The maximum shift of a host atom and gap between filled and empty levels of 13 argon interstitials were computed at the PBEsol level with VASP 6.6.1. The table below collects the results.

| crystal | crystal structure | defect | max. shift of a host atom (Å) | gap between filled and empty levels (eV) |
|---|---|---|---|---|
| PdPtTe4 | P2_1/c | Ar interstitial, cell of 25 atoms | 2.62 | 0.00 |
| Sc3AlN4 | P-43m | Ar interstitial, cell of 33 atoms | 1.91 | 1.36 |
| AlIn3N4 | Pm | Ar interstitial, cell of 33 atoms | 1.55 | 0.28 |
| La3AgSiS7 | P6_3 | Ar interstitial, cell of 25 atoms | 1.06 | 1.81 |
| YSc2InN4 | Pmmm | Ar interstitial, cell of 33 atoms | 0.57 | 0.75 |
| LaNbO4 | I4_1/a | Ar interstitial, cell of 25 atoms | 0.55 | 3.34 |
| Si5GeN8 | Pm | Ar interstitial, cell of 29 atoms | 0.25 | 3.85 |
| KMgBi | P4/nmm | Ar interstitial, cell of 25 atoms | 0.22 | 0.50 |
| Cd3TeSeS | P3m1 | Ar interstitial, cell of 25 atoms | 0.20 | 0.00 |
| GaSb | zinc blende | Ar interstitial, cell of 33 atoms | 0.16 | 0.00 |
| SiGe | wurtzite | Ar interstitial, cell of 37 atoms | 0.16 | 0.34 |
| SrGa2Se4 | Cccm | Ar interstitial, cell of 29 atoms | 0.09 | 1.75 |
| WO3 | ReO3 type | Ar interstitial, cell of 33 atoms | 0.05 | 0.54 |

No clear relation between gap between filled and empty levels and maximum shift of a host atom was seen in this table. The mean gap between filled and empty levels was 2.00 eV for the 3 crystals that contain silicon, and 0.85 eV for the rest.